The table below lists the elastic constant C33, elastic constant C13 and density of 6 crystals of two elements, all calculated with vdW-DF-cx in SIESTA 5.4.2.

| crystal | structure | C33 (GPa) | C13 (GPa) | density (g/cm³) |
|---|---|---|---|---|
| HfSe2 | CdI2 type | 46 | 9.9 | 7.7 |
| GeS2 | I-42d | 52 | 28.7 | 3.3 |
| InP | wurtzite | 124 | 33.9 | 4.6 |
| ZrSe2 | CdI2 type | 51 | 12.8 | 5.6 |
| CuIr | WC type | 387 | 143.2 | 16.1 |
| GeSe2 | CdI2 type | 35 | 32.5 | 5.6 |

Of all the entries, CuIr has the highest density, at 16.1 g/cm³, and GeS2 has the lowest, at 3.3 g/cm³. In this table, the elastic constant C13 and the density show no clear relation to each other.